### Table of band gap and net spin moment per atom for crystals that contain iron

In this exercise we work with 10 crystals that contain iron, whose band gap and net spin moment per atom were computed at the HSE03 level in VASP. All geometries come from an earlier relaxation with PBE.

```
crystal           band gap (eV)  net moment per atom (μB)
FeSe (NiAs type)            0.0                      1.97
GaFeAs2O6 (R3m)             2.6                      0.50
FeRuSb2O6 (C2/m)            0.0                      0.60
ZrFe2PbO6 (R3)              2.5                      0.00
HfFe2PbO6 (R3)              2.5                      0.00
GaFeSbAsO6 (R3)             2.7                      0.50
TiFe2PbO6 (R3)              2.3                      0.00
LiFePO4 (Pnma)              3.8                      0.57
Fe2SnPbO6 (R3)              2.0                      0.00
FeSO4 (Cmcm)                3.5                      0.67
```

If only the 4 crystals that contain lead are taken, the mean net spin moment per atom is 0.00 μB. Without them it is 0.80 μB. Comparing net spin moment per atom with band gap row by row, no consistent pattern appears.